## Properties of films that contain manganese: density of states near the Fermi level, maximum atomic spin moment and work function

Calculations with vdW-DF-C09 in SIESTA supplied the density of states near the Fermi level, maximum atomic spin moment and work function shown below for 8 films that contain manganese. Structural relaxation had been carried out earlier with PBEsol.

| crystal | crystal structure | film | DOS within 0.2 eV of the Fermi level (states/eV per atom) | max. spin moment of an atom (μB) | work function (eV) |
|---|---|---|---|---|---|
| MnO(001) | rock salt | 17.4 Å | 0.49 | 4.413 | 2.964 |
| Mn2NiPd(110) | P4/mmm | 6.1 Å | 0.63 | 3.958 | 4.467 |
| MnGaNi2(100) | I4/mmm | 5.6 Å | 0.69 | 3.930 | 4.316 |
| MnB(001) | Pnma | 8.1 Å | 0.69 | 2.232 | 4.808 |
| Mn3Ni3Sn2(0001) | – | 8 Å, Ni at the surface | 0.88 | 2.591 | 4.545 |
| BaMn2P2(101) | I4/mmm | 3.6 Å | 0.90 | 2.820 | 3.717 |
| Mn3Fe3Sn2(0001) | – | 8 Å, Fe at the surface | 0.99 | 2.138 | 4.553 |
| Mn3Sn(0001) | P6_3/mmc | 4.2 Å | 1.40 | 2.561 | 4.439 |

As a rule, though not without exceptions, the crystals whose maximum atomic spin moment is larger have the smaller work function. The tendency does not hold for Mn2NiPd(110) and BaMn2P2(101). With a maximum atomic spin moment of 3.958 μB, Mn2NiPd(110) exceeds BaMn2P2(101) (2.820 μB), while its work function of 4.467 eV is larger than the 3.717 eV of BaMn2P2(101). Of the crystals listed, MnB(001) has the largest work function, at 4.808 eV, and MnO(001) the smallest, at 2.964 eV.